**Results for crystals that contain bromine: minimum direct gap and effective hole mass**

The table lists the minimum direct gap and effective hole mass of 15 crystals that contain bromine, calculated with PBE in FLEUR. A prior relaxation with PBEsol provided the crystal structures for these calculations. Values of mean atomic mass follow from each formula and are not outputs of the calculations.

\begin{tabular}{lrrr}
\hline
crystal & mean atomic mass (u) & minimum direct gap (eV) & hole mass (mₑ) \\
\hline
Li5BrCl4 (R-3m) & 25.6 & 5.28 & 0.839 \\
KMgHBr2 (Pmmm) & 44.8 & 4.47 & 1.533 \\
CaBrCl (P2/m) & 51.8 & 4.83 & 2.123 \\
MgAgHBr2 (Pmmm) & 58.6 & 2.37 & 0.924 \\
K2TeBr3Cl3 (R3m) & 61.3 & 2.43 & 1.557 \\
CsSnBrCl2 (P4/mmm) & 80.5 & 0.33 & 0.051 \\
Cs2TeBr3Cl3 (R3m) & 82.2 & 2.52 & 1.741 \\
CuAgBr2 (P3m1) & 82.8 & 0.45 & 0.494 \\
In3Br2Cl (P-6m2) & 90.0 & 0.98 & 0.230 \\
Cs2BrCl (P4/mmm) & 95.3 & 4.90 & 1.031 \\
CsPbBrCl2 (P4/mmm) & 98.2 & 1.63 & 0.171 \\
Cs3I2Br (I4/mmm) & 122.1 & 4.00 & 1.182 \\
PbBr2 (rutile) & 122.3 & 2.67 & 0.998 \\
Tl2BrF (P4/mmm) & 126.9 & 1.33 & 0.313 \\
TlBr (CsCl type) & 142.1 & 1.70 & 0.322 \\
\hline
\end{tabular}

The minimum direct gap ranges from 0.33 eV for CsSnBrCl2 to 5.28 eV for Li5BrCl4. As a tendency, the effective hole mass grows with the minimum direct gap across these crystals.

Compare Li5BrCl4 and K2TeBr3Cl3: the minimum direct gap is 5.28 eV for Li5BrCl4 and 2.43 eV for K2TeBr3Cl3, yet the effective hole mass of Li5BrCl4, 0.839 mₑ, is smaller than that of K2TeBr3Cl3, 1.557 mₑ. CaBrCl and Cs2BrCl have nearly the same minimum direct gap, 4.83 eV and 4.90 eV, but clearly different effective hole mass: 2.123 mₑ against 1.031 mₑ.